### Exercise: comparing volume per atom and density across crystals of space group R32

Here we look at 7 crystals of space group R32. Their volume per atom and density were calculated with PBE, using the unnamed plane-wave code, and are collected in the table. Unlike the other columns, the mean atomic mass comes straight from the formula and not from the calculations.

| crystal | mean atomic mass (u) | volume per atom (Å³) | density (g/cm³) |
|---|---|---|---|
| HfTeSe5 | 100 | 29.503 | 5.636 |
| Ba2B | 95 | 33.837 | 4.670 |
| Ge | 73 | 23.627 | 5.105 |
| Sn3S5 | 65 | 34.875 | 3.074 |
| Zr2S3 | 56 | 21.513 | 4.301 |
| Al2O3 | 20 | 9.195 | 3.683 |
| C | 12 | 6.386 | 3.123 |

Of the crystals in the table, HfTeSe5 has the highest density, 5.636 g/cm³, and Sn3S5 the lowest, 3.074 g/cm³. Crystals with a higher density mostly have a higher mean atomic mass as well. A case that runs against it is Al2O3, whose density of 3.683 g/cm³ exceeds the 3.074 g/cm³ of Sn3S5, while its mean atomic mass of 20 u is lower than the value for Sn3S5, 65 u. The lower density of Sn3S5 comes from its volume per atom of 34.875 Å³, against 9.195 Å³ for Al2O3. This holds even though its atoms are heavier on average. An almost equal density does not guarantee a similar mean atomic mass. Sn3S5 and C have densities of 3.074 g/cm³ and 3.123 g/cm³, yet mean atomic masses of 65 u and 12 u.

PBE usually gives volumes slightly larger than measured, and so densities slightly too low.